## Crystals that contain hafnium and their density and volume per atom

For 11 crystals that contain hafnium, this entry gives density and volume per atom as obtained from r2SCAN+rVV10 calculations in VASP 6.6.1. Unlike the other columns, the mean atomic mass requires no calculation beyond the formula.

| crystal | structure | mean atomic mass (u) | density (g/cm³) | volume per atom (Å³) |
|---|---|---|---|---|
| HfTe2 | P6_3/mmc | 144.56 | 7.750 | 30.97 |
| HfPtTeSe3 | Pm | 123.01 | 8.202 | 24.91 |
| HfNbTe3S | P3m1 | 114.38 | 7.048 | 26.95 |
| Hf4TeSe6S | P3m1 | 112.29 | 7.216 | 25.84 |
| HfBr4 | P-43m | 99.62 | 4.569 | 36.21 |
| HfC | zinc blende | 95.25 | 10.041 | 15.75 |
| HfS2 | P4_2/nmc | 80.87 | 6.671 | 20.13 |
| BaSrHf2O6 | Cmmm | 67.79 | 8.036 | 14.01 |
| Hf3NbO8 | P-4m2 | 63.03 | 9.680 | 10.81 |
| HfMo5CN5 | P3m1 | 61.69 | 9.941 | 10.30 |
| Hf2SiSnO8 | Immm | 52.65 | 7.894 | 11.08 |

- A larger volume per atom goes, on the whole, with a lower density.
- Compared with HfS2, HfTe2 has a larger volume per atom, 30.97 Å³ against 20.13 Å³. Even so, its density of 7.750 g/cm³ is higher than that of HfS2, 6.671 g/cm³.
- Density is mean atomic mass over volume per atom. For HfTe2 the volume per atom is larger than for HfS2, but the mean atomic mass, 144.56 u against 80.87 u, is larger by more, so HfTe2 ends up denser.
- Also at odds with the tendency is HfPtTeSe3 relative to Hf2SiSnO8. Its volume per atom (24.91 Å³) is larger than that of Hf2SiSnO8 (11.08 Å³), and still its density (8.202 g/cm³) is higher than the value for Hf2SiSnO8 (7.894 g/cm³).
- With heavier atoms on average (123.01 u compared with 52.65 u for Hf2SiSnO8), HfPtTeSe3 is denser even though its volume per atom is larger. Density is the mean atomic mass divided by the volume per atom, and here the mass wins.
- Of the crystals listed, HfC has the highest density, 10.041 g/cm³, and HfBr4 the lowest, 4.569 g/cm³.